# The maximum atomic spin moment, band gap and lattice parameter c of crystals of space group P-31c

With PBEsol in Quantum ESPRESSO, the maximum atomic spin moment, band gap and lattice parameter c were calculated for 6 crystals of space group P-31c. The results are listed in the table.

```
crystal   max. spin moment of an atom (μB)  band gap (eV)   c (Å)
Na3CrF6                                2.4            2.4  10.051
CaLiCrF6                               2.4            2.3   9.762
Li2MnF6                                2.4            2.3   8.872
Na3CrCl6                               2.6            1.8  11.930
Na3CrBr6                               2.8            1.6  12.566
Na3CrI6                                3.0            1.4  13.504
```

Averaged over the 3 crystals that contain fluorine, the maximum atomic spin moment is 2.4 μB. Averaged over the others, it is 2.8 μB. When the crystals are compared, a larger maximum atomic spin moment is usually matched by a smaller band gap.